Calculations with MACE-MPA-0 in MACE 0.3.16 gave the transverse speed of sound, maximum zone-centre phonon frequency without LO shift, shear modulus and density of 12 crystals of space group P-4m2 that contain phosphorus. These values are collected in the table.

```
crystal     transverse speed of sound (km/s)  max. phonon at Γ, no LO shift (cm⁻¹)  shear modulus (GPa)  density (g/cm³)
In2AsP                                 2.218                                287.95                 24.4            4.960
In4SbAsP2                              2.060                                296.44                 21.4            5.041
Ga2AsP                                 3.013                                328.00                 41.6            4.587
Ga3CuP2Se2                             2.619                                338.46                 32.2            4.696
Li2MnCoP2                              3.349                                357.16                 43.9            3.914
Al3CuP2Te2                             2.657                                377.98                 28.0            3.963
Al2AsP                                 3.677                                385.69                 40.9            3.024
AlBP2                                  3.990                                455.47                 41.8            2.626
Ga3BP2N2                               3.334                                464.04                 51.7            4.653
GaBP2                                  3.638                                492.51                 50.3            3.797
InB3P4                                 3.259                                524.86                 41.5            3.910
B2AsP                                  4.641                                575.96                 89.5            4.163
```

Where the transverse speed of sound is higher, the shear modulus is mostly higher too. Al2AsP is an exception. Its transverse speed of sound is higher than that of Ga3BP2N2, 3.677 km/s against 3.334 km/s. Yet its shear modulus is lower, 40.9 GPa against 51.7 GPa. The crystals that contain boron number 5. They have a mean shear modulus of 55.0 GPa. For the rest it is 33.2 GPa. B2AsP has the highest shear modulus in the table, at 89.5 GPa. In4SbAsP2 has the lowest, at 21.4 GPa.